Crystals of space group P-3m1: band gaps

For 9 crystals of space group P-3m1, the table gives the band gaps, as calculated with HSE06 in Quantum ESPRESSO 7.5. Before these calculations, the structures had been relaxed with r2SCAN. Mean atomic mass: taken from the formula, not from the calculations.

```
crystal	mean atomic mass (u)	band gap (eV)
LaYAu2O4	86	3.7
Sr3HfTi2O9	45	3.7
Sc3C2Br	40	1.3
KIrS2	74	2.4
La2O3	65	5.3
Mg3P2	27	1.9
LiIrS2	66	2.2
La2SO2	68	4.1
LaScAl2O6	33	5.0
```

Band gap and mean atomic mass appear unrelated in these data.